For 18 crystals of space group Cmm2, the formation energy, volume per atom and longitudinal speed of sound were obtained from MACE-MPA-0 calculations carried out in MACE, and the results are compiled below.

\begin{tabular}{lrrr}
\hline
crystal & formation energy (eV/atom) & volume per atom (Å³) & longitudinal speed of sound (km/s) \\
\hline
FeCo7 & 0.009 & 11.0 & 5.654 \\
Ta2NbW3 & -0.023 & 17.2 & 4.835 \\
Ti2GeSnO8 & -2.450 & 10.9 & 7.824 \\
Zn3CdSe2S2 & -0.717 & 23.4 & 4.362 \\
Hf2GeSnO8 & -2.696 & 11.9 & 6.379 \\
HfTiNb2O8 & -2.991 & 12.1 & 6.884 \\
Ta2ReW3 & -0.039 & 16.6 & 5.072 \\
SiGeSn2O8 & -1.981 & 10.6 & 7.635 \\
Li4Mg2SiSn & -0.296 & 17.6 & 5.324 \\
Si2GeSnO8 & -2.212 & 9.5 & 8.788 \\
HfSiGeSnO8 & -2.427 & 10.6 & 7.338 \\
Zr2HfSiO8 & -3.265 & 11.7 & 7.479 \\
Zr2TiTa5Si4 & -0.618 & 16.9 & 5.554 \\
SiGePb2O8 & -1.529 & 11.6 & 5.828 \\
Zr2GeSnO8 & -2.572 & 12.2 & 7.261 \\
Zr2V3W4Mo & 0.061 & 16.4 & 5.395 \\
AlIn3Sb2As2 & -0.194 & 31.1 & 3.836 \\
Zr2Ta5NbSi4 & -0.608 & 16.9 & 5.616 \\
\hline
\end{tabular}

Among the crystals listed, Si2GeSnO8 exhibits the highest longitudinal speed of sound, at 8.788 km/s, while AlIn3Sb2As2 exhibits the lowest, at 3.836 km/s. As a general tendency, crystals whose longitudinal speed of sound is higher have a smaller volume per atom.

One counterexample is found in Zr2GeSnO8, whose longitudinal speed of sound is higher than that of FeCo7 (7.261 km/s against 5.654 km/s) while its volume per atom is larger (12.2 Å³ against 11.0 Å³). HfTiNb2O8 and SiGePb2O8 do not follow the tendency either. With 6.884 km/s against 5.828 km/s, the longitudinal speed of sound of HfTiNb2O8 is higher, but its volume per atom is larger (12.1 Å³ against 11.6 Å³). In the series Ti2GeSnO8 7.824 km/s, Zr2GeSnO8 7.261 km/s, Hf2GeSnO8 6.379 km/s, where a single element is replaced by the next member down its group, the longitudinal speed of sound decreases at every step.